## Computed defect formation energy and gap between filled and empty levels: point defects in crystals that contain aluminium

The table lists defect formation energy and gap between filled and empty levels for 8 point defects in crystals that contain aluminium, calculated with PBEsol in VASP 6.6.1.

| crystal | crystal structure | defect | defect formation energy (eV) | gap between filled and empty levels (eV) |
|---|---|---|---|---|
| ScAl2InO6 | P-3m1 | O vacancy (site 1 of 3), cell of 29 atoms | 6.7 | 0.4 |
| Al3GaO6 | Cm | O vacancy (site 6 of 6), cell of 29 atoms | 6.6 | 2.6 |
| AlB2Sb2As | P3m1 | As interstitial, cell of 25 atoms | 3.2 | 0.0 |
| AlInS3 | P6_3/mmc | S vacancy (3-fold site), cell of 29 atoms | 3.1 | 0.8 |
| AlGaInP3 | Cm | P vacancy (next to 1 Al, 1 Ga and 2 In), +1.6% biaxial strain in the (100) plane, cell of 35 atoms | 3.0 | 0.0 |
| Al7Sb3As4 | R3m | As interstitial, cell of 43 atoms | 2.4 | 0.0 |
| AlGa2As2P | P3m1 | Cu interstitial, cell of 25 atoms | 1.7 | 0.0 |
| AlIn6As7 | I-4m2 | As-on-In antisite (site 2 of 3), cell of 28 atoms | 1.7 | 0.0 |

The 4 crystals that contain arsenic have a mean defect formation energy of 2.2 eV, the others one of 4.8 eV. Broadly, a crystal with a larger gap between filled and empty levels also has a higher defect formation energy. An exception: the O vacancy in Al3GaO6 has the larger gap between filled and empty levels (2.6 eV against 0.4 eV for the O vacancy in ScAl2InO6) but a lower defect formation energy (6.6 eV against 6.7 eV).